Table of electron affinity and minimum direct gap for films that contain silicon

I used the unnamed code with HSEsol to calculate the electron affinity and minimum direct gap for 8 films that contain silicon. The table gives the values I obtained. Before these calculations, I had relaxed the crystal structures with PBE.

| crystal | crystal structure | film | electron affinity (eV) | minimum direct gap (eV) |
|---|---|---|---|---|
| Si3Sn(11-20) | R3m | 10.2 Å, H-capped | 3.42 | 1.537 |
| Si3Ge4Sn2C(010) | Cm | 3.9 Å | 4.26 | 1.217 |
| SiC(10-10) | P6_3mc | 5.4 Å, H-capped | 1.59 | 4.114 |
| Si2GeSn(11-20) | P3m1 | 10.3 Å, H-capped | 3.32 | 1.936 |
| SiO2(100) | – | 8 Å, O at the surface | 3.56 | 6.444 |
| TiSiO4(100) | Cmmm | 15.7 Å | 6.34 | 2.406 |
| Si2SO3(100) | – | 8 Å, S at the surface | 3.40 | 2.504 |
| SnSiO4(010) | – | 10 Å, O at the surface | 5.51 | 2.788 |

I could not find any clear relation between the electron affinity and the minimum direct gap in this table. Averaged over the 4 crystals that contain oxygen, the electron affinity is 4.70 eV. For the remaining crystals the average is 3.15 eV.